Crystals that contain silver: density, formation energy and volume per atom

For 7 crystals that contain silver, SIESTA calculations at the vdW-DF level give the density, formation energy and volume per atom shown below. Mean atomic mass comes from the formula, not from the calculations.

```
crystal     structure  density (g/cm³)  mean atomic mass (u)  formation energy (eV/atom)  volume per atom (Å³)
LaAgAu          P-6m2            9.430                147.92                     -0.5994                 26.05
Ag2Au2TeSe       Amm2            8.155                136.04                      0.0717                 27.70
LaCuAg          P-6m2            7.037                103.44                     -0.2741                 24.41
LaZnAg          P-6m2            6.835                104.05                     -0.3643                 25.28
LiLaAg          P-6m2            5.388                 84.57                     -0.1870                 26.06
Sr2AgO4        I4/mmm            5.189                 49.59                     -1.8296                 15.87
Na2LiAg2F5       Imm2            4.239                 36.37                     -2.3135                 14.25
```

As volume per atom rises, formation energy mostly rises too. Compare LaAgAu with LaCuAg. With 26.05 Å³, LaAgAu has the larger volume per atom (against 24.41 Å³), yet its formation energy of -0.5994 eV/atom is lower than the -0.2741 eV/atom of LaCuAg. For the 4 crystals that contain lanthanum, the mean formation energy comes to -0.3562 eV/atom. The remaining crystals give -1.3571 eV/atom.